### A look at density and lattice parameter a in crystals of space group Pnma that contain sulfur

Collected below are 10 crystals of space group Pnma that contain sulfur and their density and lattice parameter a, each value the result of a PET-MAD-S 1.6+D3(BJ) calculation in UPET 0.3.1.

| crystal | density (g/cm³) | a (Å) |
|---|---|---|
| ThS2 | 7.5 | 7.253 |
| H4CSN2 | 1.5 | 7.299 |
| BiSCl | 5.9 | 7.872 |
| BiSBr | 6.5 | 8.231 |
| Sr2ZnS3 | 4.0 | 8.414 |
| BiSI | 6.6 | 8.545 |
| SbSI | 5.2 | 8.556 |
| BiSbS3 | 5.7 | 11.301 |
| Bi2S3 | 6.8 | 11.320 |
| Sb2S3 | 4.6 | 11.461 |

Sb2S3 tops the list for lattice parameter a with 11.461 Å, while ThS2 comes last with 7.253 Å. Whatever connection there may be between density and lattice parameter a, it does not show up in these numbers. In the series BiSCl 7.872 Å, BiSBr 8.231 Å, BiSI 8.545 Å, only one element changes, moving down its group, and the lattice parameter a grows every time. Split the table in two. The 3 crystals that contain antimony average 10.439 Å in lattice parameter a, the remainder 8.419 Å.